## Calculated maximum atomic spin moments for crystals that contain indium

This table covers 10 crystals that contain indium. The columns give maximum atomic spin moments, calculated with LDA using Quantum ESPRESSO. Structure relaxation was done separately, with PBEsol. Unlike the other columns, the mean atomic mass follows from the formula and was not calculated.

```
crystal     structure  max. spin moment of an atom (μB)  mean atomic mass (u)
InFe3O6            R3                              3.43                  37.8
MgMn6InC2       Fm-3m                              1.36                  49.3
MnIn2O4        spinel                              3.94                  49.8
MnIn4FeO8       F-43m                              3.93                  49.9
In2FeO4        spinel                              3.30                  49.9
Mn3InC          Pm-3m                              1.25                  58.3
InCo2Ni        I4/mmm                              1.34                  72.8
InCoNi           P3m1                              0.97                  77.5
InCo        CsCl type                              0.22                  86.9
InNi3Au3Sn       Pmm2                              0.29                 125.1
```

Sorting by the maximum atomic spin moment roughly sorts the crystals by the mean atomic mass in reverse. The tendency does not hold for MnIn4FeO8 and MgMn6InC2. MnIn4FeO8 has a larger maximum atomic spin moment (3.93 μB vs. 1.36 μB). Its mean atomic mass is nonetheless higher (49.9 u vs. 49.3 u). Averaged over the 4 crystals that contain oxygen, the maximum atomic spin moment is 3.65 μB. The remaining crystals give 0.91 μB. For the maximum atomic spin moment, InCo marks the low end of the table and MnIn2O4 the high end.